What follows is a table of 12 point defects in crystals that contain oxygen. For each, the maximum atomic spin moment and gap between filled and empty levels come from calculations with r2SCAN+D4, carried out in VASP. These calculations start from structures that had already been relaxed, using r2SCAN rather than the method applied here.

```
crystal,crystal structure,defect,max. spin moment of an atom (μB),gap between filled and empty levels (eV)
RbLuO2,R-3m,"H interstitial, cell of 29 atoms",0.076,0.239
Sr3AlO4F,I4/mcm,"Cd-doped, cell of 36 atoms",0.196,0.253
Al2SiO5,P-1,"Al-on-Si antisite (site 1 of 2), cell of 32 atoms",0.289,0.000
SrSiO3,cubic perovskite,"Sb-doped, cell of 40 atoms",0.322,0.000
Mg4ZnCdO6,Pm,"Mg vacancy (site 2 of 4), cell of 23 atoms",0.359,0.000
Mg2Zn2CdO5,Cm,"Zn vacancy (site 1 of 2), cell of 29 atoms",0.370,0.030
MgZnO2,R-3m,"F interstitial, cell of 29 atoms",0.449,1.919
ZnSiO3,Imm2,16.7% N,0.538,0.921
BSbO4,I-4,"B vacancy, cell of 23 atoms",0.557,0.056
LuAl3O6,R3,"Lu vacancy, cell of 39 atoms",0.571,0.280
In2O3,R-3c,16.7% N,0.578,0.973
MgZn2Cd3O6,P3m1,25% Cu,0.706,0.000
```

The maximum atomic spin moment does not appear to follow the gap between filled and empty levels in any clear way for this set of crystals. Of all the crystals in the table, MgZn2Cd3O6 with 25% Cu has the largest maximum atomic spin moment, at 0.706 μB, and the H interstitial in RbLuO2 has the smallest, at 0.076 μB.